## Crystals of space group R3m: densities of states near the Fermi level

We calculate the densities of states near the Fermi level of 17 crystals of space group R3m with LAK, using VASP 6.6.1, and collect the results in the table below. Before these calculations, the crystal structures are relaxed with PBEsol. Unlike the other columns, the mean atomic mass comes directly from the formula rather than from the calculations.

```
crystal     DOS within 0.2 eV of the Fermi level (states/eV per atom)  mean atomic mass (u)
Ge3Sn                                                            0.02                    84
CdSnP2                                                           0.04                    73
Hg2TeS                                                           0.05                   140
Ga2B2Sb3P                                                        0.05                    70
Si7Ge2Pb                                                         0.06                    55
GePbCO                                                           0.07                    77
In2PN                                                            0.08                    69
SiGe2Pb                                                          0.09                    95
Si3Pb5                                                           0.14                   140
InBSb2                                                           0.16                    92
B3Sb2N5                                                          0.26                    35
GePb5C2                                                          0.28                   142
Li4ZnRh2Pb                                                       0.30                    63
Zr2HfTi2N5                                                       0.36                    53
NbSiC2                                                           0.43                    36
CdSiPbTe4                                                        0.47                   123
SbTe3                                                            0.56                   126
```

With 0.56 states/eV per atom, SbTe3 tops the table in density of states near the Fermi level, and Ge3Sn comes last with 0.02 states/eV per atom. No consistent trend links the mean atomic mass to the density of states near the Fermi level among the crystals listed. The density of states near the Fermi level separates Hg2TeS (0.05 states/eV per atom) clearly from GePb5C2 (0.28 states/eV per atom), even though their values of mean atomic mass are nearly equal at 140 u and 142 u. Averaged over the 3 crystals that contain tellurium, the density of states near the Fermi level is 0.36 states/eV per atom, compared with 0.17 states/eV per atom for the rest.